# Crystals that contain strontium: longitudinal speed of sound and Debye temperature

Below are longitudinal speed of sound and Debye temperature of 13 crystals that contain strontium. All values were calculated with PET-OMAD-S in UPET.

| crystal | structure | longitudinal speed of sound (km/s) | elastic Debye temperature (K) |
|---|---|---|---|
| SrCa2 | C2/c | 3.480 | 178.8 |
| SrHfPt2 | Amm2 | 2.811 | 182.6 |
| SrGa4 | Fmmm | 3.495 | 197.7 |
| SrAgGe3 | I4mm | 3.765 | 217.3 |
| NaSrAs | half-Heusler | 3.894 | 231.6 |
| SrCu2Se2 | I4/mmm | 3.851 | 242.0 |
| SrGe2 | CdI2 type | 3.962 | 254.4 |
| SrCaMg4Sb4 | C2/m | 4.259 | 269.4 |
| SrMoO4 | I4_1/a | 4.853 | 356.1 |
| SrCaSi4 | P2/c | 5.845 | 409.9 |
| SrCu2Si2 | I4/mmm | 5.557 | 428.3 |
| Sr2CuO3 | Immm | 5.665 | 437.4 |
| SrTiB4C4 | P4/m | 8.751 | 784.5 |

Crystals with a higher longitudinal speed of sound mostly have a higher Debye temperature as well. An exception: SrCa2 has a higher longitudinal speed of sound than SrHfPt2 (3.480 km/s against 2.811 km/s), while its Debye temperature is lower (178.8 K against 182.6 K). The highest longitudinal speed of sound belongs to SrTiB4C4 (8.751 km/s), the lowest to SrHfPt2 (2.811 km/s).